We calculated the formation energy and band gap for 10 crystals of space group Cmcm with r2SCAN+rVV10 in the unnamed plane-wave code, and the results are listed below. Unlike the other columns, the mean atomic mass is not calculated from the crystal structure but from the formula alone.

```json
[
  {"crystal": "MoO3", "formation energy (eV/atom)": -2.048, "band gap (eV)": 0.338, "mean atomic mass (u)": 36},
  {"crystal": "SrNiO2", "formation energy (eV/atom)": -2.132, "band gap (eV)": 0.724, "mean atomic mass (u)": 45},
  {"crystal": "KTaO3", "formation energy (eV/atom)": -2.661, "band gap (eV)": 4.562, "mean atomic mass (u)": 54},
  {"crystal": "Si2Te", "formation energy (eV/atom)": 0.000, "band gap (eV)": 0.000, "mean atomic mass (u)": 61},
  {"crystal": "Al3NiCuIr", "formation energy (eV/atom)": -0.465, "band gap (eV)": 0.000, "mean atomic mass (u)": 66},
  {"crystal": "Pb3TeO6", "formation energy (eV/atom)": -1.122, "band gap (eV)": 1.409, "mean atomic mass (u)": 85},
  {"crystal": "Ge2Te", "formation energy (eV/atom)": 0.004, "band gap (eV)": 0.000, "mean atomic mass (u)": 91},
  {"crystal": "WSe3", "formation energy (eV/atom)": 0.014, "band gap (eV)": 0.000, "mean atomic mass (u)": 105},
  {"crystal": "Pb3TeS2", "formation energy (eV/atom)": -0.595, "band gap (eV)": 0.433, "mean atomic mass (u)": 136},
  {"crystal": "PbSe", "formation energy (eV/atom)": -0.642, "band gap (eV)": 1.163, "mean atomic mass (u)": 143}
]
```

The highest formation energy belongs to WSe3 (0.014 eV/atom), and the lowest to KTaO3 (-2.661 eV/atom). Crystals with a higher formation energy mostly have a smaller band gap. The trend is not followed by Pb3TeO6 and SrNiO2. The formation energy of Pb3TeO6 is higher (-1.122 eV/atom, against -2.132 eV/atom for SrNiO2), while the band gap of Pb3TeO6, at 1.409 eV, is larger than the 0.724 eV of SrNiO2. On average, the formation energy is -1.991 eV/atom for the 4 crystals that contain oxygen and -0.281 eV/atom for the remaining ones.